**Calculated maximum atomic spin moment and maximum gap near the Fermi level for point defects in crystals that contain germanium**

The table below lists the maximum atomic spin moment and maximum gap near the Fermi level of 6 point defects in crystals that contain germanium, calculated with r2SCAN in the unnamed plane-wave code.

| crystal | crystal structure | defect | max. spin moment of an atom (μB) | max. gap near the Fermi level (eV) |
|---|---|---|---|---|
| LiGe2N3 | Cmc2_1 | C-doped, cell of 36 atoms | 0.4 | 1.31 |
| Si2GeN4 | Imma | Si vacancy (4-fold site), cell of 55 atoms | 0.5 | 1.72 |
| MgGeO3 | R-3 | Au-doped, cell of 40 atoms | 0.5 | 2.05 |
| CaGe2O5 | P-1 | B-doped, cell of 32 atoms | 0.5 | 2.39 |
| SiGe3O8 | P2/m | Ge vacancy (site 2 of 2), cell of 47 atoms | 0.7 | 2.70 |
| Mg2HfGeO6 | R3 | Ga-doped, cell of 40 atoms | 0.1 | 4.70 |

Across these crystals, knowing the maximum gap near the Fermi level says little about the maximum atomic spin moment. Of the crystals in the table, Ga-doped Mg2HfGeO6 has the largest maximum gap near the Fermi level, at 4.70 eV, and C-doped LiGe2N3 has the smallest, at 1.31 eV.